Computed band gap and electron affinity for films with (10-10) faces that contain oxygen

All entries are calculated values: the band gap and electron affinity of 6 films with (10-10) faces that contain oxygen, computed with r2SCAN using VASP. All values refer to crystal structures that had been relaxed with PBEsol in an earlier step.

```
crystal,crystal structure,film,band gap (eV),electron affinity (eV)
ZnO(10-10),wurtzite,11.2 Å,1.266,4.73
SnO2(10-10),P3_121,7.6 Å,1.804,5.43
MgO(10-10),wurtzite,8.6 Å,3.461,2.22
SiO2(10-10),P3_221,11.4 Å,3.172,4.52
Mg2Zn3SnO6(10-10),–,"10 Å, Sn at the surface",1.326,4.21
BeO(10-10),wurtzite,18.7 Å,6.504,0.92
```

A larger electron affinity is, for most entries, accompanied by a smaller band gap. One exception concerns SnO2(10-10) and ZnO(10-10). The electron affinity is larger for SnO2(10-10) (5.43 eV) than for ZnO(10-10) (4.73 eV), whereas the band gap is larger for SnO2(10-10) (1.804 eV) than for ZnO(10-10) (1.266 eV). SnO2(10-10) and BeO(10-10) mark the two ends of the electron affinity range, at 5.43 eV and 0.92 eV respectively.